The table holds minimum direct gap, effective electron mass and formation energy for 19 crystals of space group R3. The values come from PBE calculations run in Quantum ESPRESSO 7.5.

| crystal | minimum direct gap (eV) | electron mass (mₑ) | formation energy (eV/atom) |
|---|---|---|---|
| YAl3O6 | 4.95 | 0.415 | -3.043 |
| Lu2ScAlO6 | 4.81 | 0.757 | -3.395 |
| LaAl3O6 | 4.67 | 0.404 | -2.994 |
| LaYAlGaO6 | 4.59 | 0.564 | -2.942 |
| LaY2ScO6 | 4.48 | 0.889 | -3.486 |
| KNaNb2O6 | 4.04 | 0.890 | -2.516 |
| Mg2ZrGeO6 | 3.89 | 0.535 | -2.565 |
| ScAl5N6 | 3.82 | 0.305 | -1.396 |
| BaSc2SnO6 | 2.99 | 0.548 | -2.762 |
| TaNbH2O6 | 2.98 | 0.714 | -1.926 |
| LiTa2AgO6 | 2.41 | 0.991 | -2.326 |
| Sc2SnPbO6 | 2.35 | 0.810 | -2.405 |
| TiCd2GeO6 | 2.33 | 0.348 | -1.818 |
| Ga3In3WO12 | 2.17 | 0.264 | -1.715 |
| Zr3Ge3N8 | 1.32 | 0.363 | -0.594 |
| MgZn5O6 | 1.16 | 0.191 | -1.622 |
| NaLiTaNbS6 | 1.05 | 0.534 | -0.937 |
| NaLiTaNbSe6 | 0.67 | 0.406 | -0.736 |
| MgTeO | 0.56 | 0.499 | -1.208 |

Crystals with a larger minimum direct gap mostly have a lower formation energy. ScAl5N6 goes against this: its minimum direct gap is larger than that of Sc2SnPbO6 (3.82 eV against 2.35 eV), yet its formation energy is higher (-1.396 eV/atom against -2.405 eV/atom).